# Computed distance to the site's neighbours, maximum gap near the Fermi level and maximum atomic spin moment for point defects in crystals that contain silicon

The table below lists the distance to the site's neighbours, maximum gap near the Fermi level and maximum atomic spin moment of 11 point defects in crystals that contain silicon, all of which were calculated with r2SCAN+D4 in the unnamed code.

| crystal | crystal structure | defect | mean distance to neighbours (Å) | max. gap near the Fermi level (eV) | max. spin moment of an atom (μB) |
|---|---|---|---|---|---|
| SiS2 | I-42d | In-doped, cell of 48 atoms | 2.447 | 3.29 | 0.08 |
| CdCuAgSiTe4 | I-4 | Bi-doped, cell of 40 atoms | 2.945 | 0.58 | 0.09 |
| ZnAg2SiTe4 | I-4 | Bi-doped, cell of 40 atoms | 2.942 | 0.82 | 0.11 |
| BaSi2 | Pnma | 3.12% Cl | 3.133 | 0.53 | 0.12 |
| SiSe2 | Ibam | Sb-doped, cell of 48 atoms | 2.616 | 1.20 | 0.20 |
| ZnAg2SiS4 | Pc | In-doped, cell of 32 atoms | 2.628 | 1.18 | 0.22 |
| Si2CO6 | C2 | N-doped, cell of 54 atoms | 1.545 | 2.25 | 0.26 |
| SiN2 | Pa-3 | Cl-doped, cell of 48 atoms | 2.089 | 2.66 | 0.27 |
| Mg2SiO4 | P-3m1 | N-doped, cell of 42 atoms | 1.674 | 4.64 | 0.48 |
| SiC | R3m | 14.3% Bi | 2.421 | 0.44 | 0.48 |
| ZnSiN2 | Pna2_1 | Cu-doped, cell of 32 atoms | 2.040 | 2.87 | 0.56 |

The distance to the site's neighbours spans a range from 1.545 Å for N-doped Si2CO6 up to 3.133 Å for BaSi2 with 3.12% Cl. On the whole, the maximum atomic spin moment is smaller where the distance to the site's neighbours is larger, even if not every pair of crystals follows this pattern. Not all crystals follow the trend, as BaSi2 with 3.12% Cl and In-doped SiS2 show. The distance to the site's neighbours is larger for BaSi2 with 3.12% Cl (3.133 Å versus 2.447 Å), but the maximum atomic spin moment of BaSi2 with 3.12% Cl, 0.12 μB, is larger than that of In-doped SiS2, 0.08 μB.